Table of mean nearest-neighbour distance, density and lattice parameter c for crystals of space group P6_3/m that contain oxygen

The following mean nearest-neighbour distance, density and lattice parameter c of 8 crystals of space group P6_3/m that contain oxygen come from calculations I ran in UPET with PET-OMat-S. Unlike the other columns, the mean atomic mass is fixed by the formula.

| crystal | mean nearest-neighbour distance (Å) | density (g/cm³) | mean atomic mass (u) | c (Å) |
|---|---|---|---|---|
| Li2CO3 | 1.5457 | 2.2 | 12.31 | 5.555 |
| YH3O3 | 1.1806 | 3.8 | 19.99 | 3.548 |
| LaH3O3 | 1.1996 | 4.3 | 27.13 | 3.868 |
| CeH3O3 | 1.1960 | 4.5 | 27.31 | 3.854 |
| PrH3O3 | 1.1958 | 4.5 | 27.42 | 3.805 |
| SmH3O3 | 1.1903 | 5.1 | 28.77 | 3.689 |
| DyH3O3 | 1.1807 | 5.8 | 30.50 | 3.553 |
| Ce3TaCl3O6 | 2.3182 | 6.5 | 61.82 | 5.429 |

Where the lattice parameter c is larger, the mean nearest-neighbour distance tends to be larger too. Li2CO3 goes against this. Its lattice parameter c is larger than that of Ce3TaCl3O6 (5.555 Å against 5.429 Å), yet its mean nearest-neighbour distance is smaller (1.5457 Å against 2.3182 Å). Li2CO3 has the largest lattice parameter c in the table, at 5.555 Å, and YH3O3 the smallest, at 3.548 Å.